Point defects in crystals that contain oxygen: maximum gap near the Fermi level and maximum atomic spin moment

The following table holds calculated maximum gap near the Fermi level and maximum atomic spin moment for 11 point defects in crystals that contain oxygen. We run all calculations with revPBE in GPAW. A relaxation with PBE provides the crystal structures for these calculations.

```
crystal    crystal structure                                             defect  max. gap near the Fermi level (eV)  max. spin moment of an atom (μB)
InCuO2                  R-3m                         Co-doped, cell of 28 atoms                               0.324                             2.795
Sr2CaO3                P-3m1  16.7% N, −2.4% biaxial strain in the (0001) plane                               1.705                             0.332
SrTiO3      cubic perovskite                Ti-on-Sr antisite, cell of 40 atoms                               1.716                             1.404
InHO2                 Pmn2_1                         Zn-doped, cell of 32 atoms                               1.742                             0.108
HfTi3O8                 P2/m                                            12.5% F                               2.309                             0.392
Hf2SiGeO8                I-4                         Nb-doped, cell of 24 atoms                               2.442                             0.753
HfO2                P4_2/mnm                       Hf vacancy, cell of 23 atoms                               3.638                             0.422
LuScSi2O7                 C2                          F-doped, cell of 33 atoms                               4.724                             0.312
ScPO4                    I-4                         Zn-doped, cell of 24 atoms                               4.859                             0.074
Li3PO4                Pmn2_1                         Si-doped, cell of 32 atoms                               5.935                             0.135
KBe2BO3F2                R32                        K vacancy, cell of 35 atoms                               6.681                             0.076
```

As a rule, where the maximum atomic spin moment is larger, the maximum gap near the Fermi level is smaller. Compare Nb-doped Hf2SiGeO8 with Sr2CaO3 with 16.7% N: Nb-doped Hf2SiGeO8 has the larger maximum atomic spin moment, 0.753 μB against 0.332 μB, while its maximum gap near the Fermi level of 2.442 eV is larger than the 1.705 eV of Sr2CaO3 with 16.7% N. The K vacancy in KBe2BO3F2 shows the largest maximum gap near the Fermi level in the table, at 6.681 eV, while Co-doped InCuO2 has the smallest, at 0.324 eV.